### Computed defect formation energy, maximum shift of a host atom and outward shift of the neighbours in point defects in crystals that contain calcium

The table lists the defect formation energy, maximum shift of a host atom and outward shift of the neighbours of 8 point defects in crystals that contain calcium, calculated with SevenNet-0+D3(BJ) in SevenNet.

```
crystal    crystal structure                                             defect  defect formation energy (eV)  max. shift of a host atom (Å)  mean outward shift of neighbours (Å)
CaCdSi2O6               C2/c          O vacancy (site 1 of 3), cell of 39 atoms                          6.25                          0.526                                −0.275
Ca3SiO5                  R3m         Ca vacancy (site 1 of 3), cell of 26 atoms                          7.91                          0.521                                 0.249
CaCl2O4                    –                Cl vacancy, sheet, cell of 27 atoms                          1.06                          0.676                                −0.362
CaH2                    Pnma                       Ca vacancy, cell of 23 atoms                          4.15                          3.836                                −0.216
CaF2                fluorite                       Ca vacancy, cell of 23 atoms                          1.94                          0.190                                 0.190
SrCaF4                  R-3m         F vacancy (10-fold site), cell of 23 atoms                          6.52                          0.236                                −0.056
Ca3SnSe4                Pmmm  Sn-on-Se antisite (site 3 of 3), cell of 32 atoms                          2.97                          0.096                                 0.066
Ca3BN3                P4/mmm          N vacancy (5-fold site), cell of 27 atoms                          3.61                          0.122                                 0.061
```

Of the crystals in the table, the Ca vacancy in Ca3SiO5 has the highest defect formation energy at 7.91 eV, and the Cl vacancy in CaCl2O4 has the lowest, at 1.06 eV. The defect formation energy does not follow the outward shift of the neighbours in any clear way for these crystals.